# Crystals of space group C2/m: density, mean nearest-neighbour distance and formation energy

We start from a table of 17 crystals of space group C2/m. The columns give the density, mean nearest-neighbour distance and formation energy, which were obtained from PBEsol calculations run in VASP 6.6.1.

| crystal | density (g/cm³) | mean nearest-neighbour distance (Å) | formation energy (eV/atom) |
|---|---|---|---|
| Na6ZnSb2 | 3.0 | 2.9995 | -0.2449 |
| Pb6TeSe2S3 | 8.1 | 2.9800 | -0.5018 |
| Bi2Sb2Te3Se3 | 7.1 | 2.8897 | -0.2354 |
| K2BiSbS4 | 4.3 | 2.8730 | -0.7738 |
| TiPt2Te2Se4 | 7.8 | 2.5570 | -0.4904 |
| BaSr3F8 | 4.6 | 2.5045 | -3.9460 |
| CoCu4 | 9.3 | 2.4723 | 0.1004 |
| Ta5VC6 | 13.3 | 2.1820 | -0.6267 |
| Ta5CrC6 | 13.4 | 2.1761 | -0.5068 |
| Ta2Mo2CN3 | 12.3 | 2.1535 | -0.7681 |
| Zr4W3N7 | 10.9 | 2.1519 | -1.1602 |
| Ca2LuRuO6 | 6.0 | 2.0447 | -2.5420 |
| Fe5SnN6 | 7.4 | 2.0065 | 0.2354 |
| Sr2WO5 | 5.3 | 1.9896 | -2.6594 |
| Al2CuB6 | 4.0 | 1.9316 | 0.0192 |
| CoNiB2 | 7.5 | 1.9311 | -0.3795 |
| NaLiCO3 | 2.3 | 1.5837 | -1.7795 |

In this set of crystals, knowing the density tells us little about the formation energy. Reading down the density column, Ta5CrC6 has the highest value at 13.4 g/cm³, and NaLiCO3 has the lowest at 2.3 g/cm³. If we pick out the 3 crystals that contain tantalum, their mean density is 13.0 g/cm³, compared with 6.3 g/cm³ for the remaining ones.